### Calculated minimum direct gaps for crystals of space group P3m1 that contain selenium

This table gives computed minimum direct gaps for 8 crystals of space group P3m1 that contain selenium. The calculations used PBEsol as implemented in CP2K. Structural relaxation preceded these calculations and used rev-vdW-DF2. We list the mean atomic mass for reference. It derives from the formula, not from the calculations.

```
crystal     minimum direct gap (eV)  mean atomic mass (u)
Sn3Se5S                       0.750                 87.01
TiSn3SeS7                     0.244                 58.95
Mo2Te2SeS                     0.360                 93.02
TiSn2Se3S3                    0.316                 68.71
WMoTeSe3                      0.903                107.38
W2Mo2Te7Se                    0.821                127.65
W2Te2SeS                      0.368                122.32
Zr2Sn2Se7S                    0.779                 83.73
```

The minimum direct gap spans from 0.244 eV for TiSn3SeS7 to 0.903 eV for WMoTeSe3. We observe a positive trend between the minimum direct gap and the mean atomic mass. Exceptions may occur. Zr2Sn2Se7S and Mo2Te2SeS run against this trend. Zr2Sn2Se7S has the larger minimum direct gap (0.779 eV against 0.360 eV). Yet its mean atomic mass is lower (83.73 u against 93.02 u).